**Table of density and volume per atom for crystals that contain scandium**

Using the unnamed code, the density and volume per atom of 16 crystals that contain scandium were calculated with PBE. The results are tabulated below. The mean atomic mass is derived from the chemical formula rather than from the calculations.

| crystal | structure | mean atomic mass (u) | density (g/cm³) | volume per atom (Å³) |
|---|---|---|---|---|
| ScRu3 | I4/mmm | 87 | 9.5 | 15.15 |
| Sc3BN2 | P4/mmm | 29 | 2.9 | 16.74 |
| ScHf2 | P6/mmm | 134 | 9.9 | 22.58 |
| K3Sc | I4/mmm | 41 | 1.3 | 53.08 |
| ScInTeSe | P4/mmm | 92 | 5.8 | 26.41 |
| ScAl | CsCl type | 36 | 3.1 | 19.29 |
| Sc3Re | Cu3Au type | 80 | 6.7 | 19.98 |
| ScAl2N3 | Cmc2_1 | 23 | 3.3 | 11.74 |
| ScAl4 | P6_3/mmc | 31 | 2.8 | 18.20 |
| Sc2W | P6/mmm | 91 | 7.5 | 20.11 |
| Sc2SiF2 | P6_3/mmc | 31 | 3.3 | 15.72 |
| ScAl3N4 | P-43m | 23 | 3.2 | 11.65 |
| Sc2GeSe | Pmmm | 60 | 2.9 | 34.35 |
| Sc4BP3 | R-3m | 35 | 3.3 | 17.81 |
| Sc2Si | cubic Laves | 39 | 3.2 | 20.70 |
| Sc4Si | P-1 | 42 | 3.2 | 21.88 |

At the top of the range in volume per atom stands K3Sc with 53.08 Å³. At the bottom stands ScAl3N4 with 11.65 Å³. Where the mean atomic mass is higher, the volume per atom is usually larger too.

One exception is given by ScRu3 and ScAl, with values of mean atomic mass of 87 u and 36 u and values of volume per atom of 15.15 Å³ and 19.29 Å³. Here the crystal with the higher mean atomic mass, ScRu3, has the smaller volume per atom. Averaged over the 3 crystals that contain nitrogen, the volume per atom is 13.38 Å³. The remaining crystals average 23.48 Å³.